The table below covers 14 films with (0001) faces. Its columns give the electron affinity, ionisation energy and minimum direct gap. None of these values was measured. They come from HSE06@PBE calculations in GPAW. Before these calculations, the structures had been relaxed with PBEsol.

```
crystal         crystal structure                    film  electron affinity (eV)  ionisation energy (eV)  minimum direct gap (eV)
Ga2O3(0001)                     –  9 Å, Ga at the surface                     3.6                    8.24                    4.681
Lu2O3(0001)                 P-3m1                   5.7 Å                     2.6                    7.93                    5.608
SnO2(0001)                 P3_221                   6.3 Å                     6.2                    9.13                    2.951
K3Sb(0001)               P6_3/mmc                  21.4 Å                     1.7                    2.72                    1.031
YOF(0001)                    R-3m                  12.5 Å                     1.3                    7.61                    6.572
GaInO3(0001)                  R-3                   4.7 Å                     3.7                    6.57                    2.958
CaCd2Sb2(0001)                  –  8 Å, Cd at the surface                     2.9                    4.38                    1.436
C(0001)                  P6_3/mmc        10.4 Å, H-capped                     0.7                    3.81                    3.121
Ga2Se3(0001)               P6_122                  12.8 Å                     4.4                    6.34                    1.967
AlGaO3(0001)                  R-3                   4.4 Å                     2.6                    7.20                    4.561
SiO2(0001)                 P3_221                  16.4 Å                     4.0                    9.74                    5.791
Y2O3(0001)                   R-3c                  12.5 Å                     1.0                    4.63                    3.794
Sr3AlN3(0001)              P6_3/m                  13.3 Å                     2.6                    4.15                    1.548
SiGe(0001)               P6_3/mmc         6.4 Å, H-capped                     3.0                    5.11                    2.157
```

The largest minimum direct gap belongs to YOF(0001) (6.572 eV). The smallest minimum direct gap belongs to K3Sb(0001) (1.031 eV). Compare the ionisation energy with the minimum direct gap. On the whole, a higher ionisation energy comes with a larger minimum direct gap. Compare SnO2(0001) with AlGaO3(0001). The ionisation energy is 9.13 eV for SnO2(0001) and 7.20 eV for AlGaO3(0001). By the tendency, you would expect the opposite of what we find: the minimum direct gap of SnO2(0001) is smaller, 2.951 eV against 4.561 eV. The mean minimum direct gap is 4.614 eV for the 8 crystals that contain oxygen. It is 1.877 eV for all the others.